Results for point defects in crystals that contain sulfur: maximum gap near the Fermi level and change in volume per atom

We ran PBEsol calculations in VASP for 10 point defects in crystals that contain sulfur, and the table gives their maximum gap near the Fermi level and change in volume per atom.

```
crystal     crystal structure                                           defect  max. gap near the Fermi level (eV)  change in volume (%)
Mg3ZnTe2S2               Cmm2                       Cl-doped, cell of 32 atoms                               1.454                   1.7
La2SO2                  P-3m1                       Cd-doped, cell of 30 atoms                               2.885                  -0.6
ZnS                  wurtzite                                           25% Au                               0.566                   2.9
Be5SO4                    R3m                       Se-doped, cell of 40 atoms                               0.266                   1.2
Cd5Se2S3                I-4m2                                           20% Ag                               0.391                  -2.5
CaMgS2                   R-3m                       In-doped, cell of 28 atoms                               1.859                   2.1
In2S3                    P6_1                       Ga-doped, cell of 30 atoms                               1.660                  -1.5
Ag2S                     Cmcm  12.5% As, −1% biaxial strain in the (001) plane                               0.556                   0.6
PtS                  P4_2/mmc                                          12.5% P                               0.349                   0.1
Al2CS                     R3m                                           25% As                               0.852                   2.3
```

We see no clear relation between the change in volume per atom and the maximum gap near the Fermi level here. Of all entries, ZnS with 25% Au has the largest change in volume per atom (2.9 %) and Cd5Se2S3 with 20% Ag the smallest change in volume per atom (-2.5 %).